**Maximum gap near the Fermi level and distance to the site's neighbours of point defects in crystals that contain germanium, calculated values**

This brief covers 9 point defects in crystals that contain germanium. Their maximum gap near the Fermi level and distance to the site's neighbours, as listed in the table, were calculated with r2SCAN in VASP 6.6.1.

```
crystal      crystal structure                      defect  max. gap near the Fermi level (eV)  mean distance to neighbours (Å)
ZnGeO3                     R-3  Cd-doped, cell of 40 atoms                                 3.0                            2.145
Ge3N4                     P31c   O-doped, cell of 28 atoms                                 2.1                            1.915
GeO2                    rutile                     6.25% F                                 1.8                            2.074
SiGe5N8                     Pm                      20% In                                 1.7                            2.056
SiGe                        Cm  Al-doped, cell of 30 atoms                                 0.6                            2.446
Si9Ge                      R3m  Ga-doped, cell of 40 atoms                                 0.5                            2.387
Ge2Sn2Te3Se                 Cm                    8.33% Br                                 0.5                            3.233
Mg8SiGe3                 Pm-3m  Sb-doped, cell of 24 atoms                                 0.3                            2.912
Si5Ge2                    Imm2  As-doped, cell of 28 atoms                                 0.3                            2.431
```

In terms of distance to the site's neighbours, Ge2Sn2Te3Se with 8.33% Br (3.233 Å) and O-doped Ge3N4 (1.915 Å) mark the two ends of the range. In general, the maximum gap near the Fermi level is smaller where the distance to the site's neighbours is larger, although the trend is not strict. The tendency does not hold for Cd-doped ZnGeO3 compared with SiGe5N8 with 20% In. Although the distance to the site's neighbours of Cd-doped ZnGeO3 is larger, 2.145 Å as opposed to 2.056 Å, its maximum gap near the Fermi level of 3.0 eV is larger than the 1.7 eV of SiGe5N8 with 20% In.